# Point defects in crystals that contain strontium: outward shift of the neighbours, maximum shift of a host atom and gap between filled and empty levels

Calculations with r2SCAN in the unnamed code gave outward shift of the neighbours, maximum shift of a host atom and gap between filled and empty levels for 10 point defects in crystals that contain strontium, as tabulated below.

| crystal | crystal structure | defect | mean outward shift of neighbours (Å) | max. shift of a host atom (Å) | gap between filled and empty levels (eV) |
|---|---|---|---|---|---|
| SrSnS3 | Pnma | Sn-on-S antisite (next to 1 Sn), cell of 40 atoms | -0.18 | 0.41 | 0.2 |
| SrZrTeO6 | P312 | O vacancy, cell of 26 atoms | 0.08 | 0.36 | 2.6 |
| Sr2ZnMoO6 | I4/m | Sr vacancy, cell of 29 atoms | 0.06 | 0.32 | 0.0 |
| SrAgBiSe3 | P2_1/m | Bi vacancy, cell of 23 atoms | 0.03 | 0.30 | 0.0 |
| SrLu2O4 | Cmcm | Lu-on-Sr antisite, cell of 28 atoms | -0.19 | 0.26 | 0.0 |
| SrTiO3 | cubic perovskite | O vacancy, cell of 39 atoms | 0.08 | 0.11 | 0.0 |
| BaSrZrTiO6 | F-43m | Zr-on-Ba antisite, cell of 40 atoms | -0.11 | 0.11 | 0.0 |
| SrCa2F6 | I4/mmm | F vacancy (10-fold site), cell of 35 atoms | 0.00 | 0.06 | 1.0 |
| BaSrBiCl | P4/mmm | Bi vacancy, cell of 31 atoms | 0.01 | 0.05 | 0.0 |
| SrCl2 | fluorite | Cl vacancy, cell of 23 atoms | -0.01 | 0.04 | 0.8 |

Knowing outward shift of the neighbours gives no clear indication of maximum shift of a host atom for these crystals.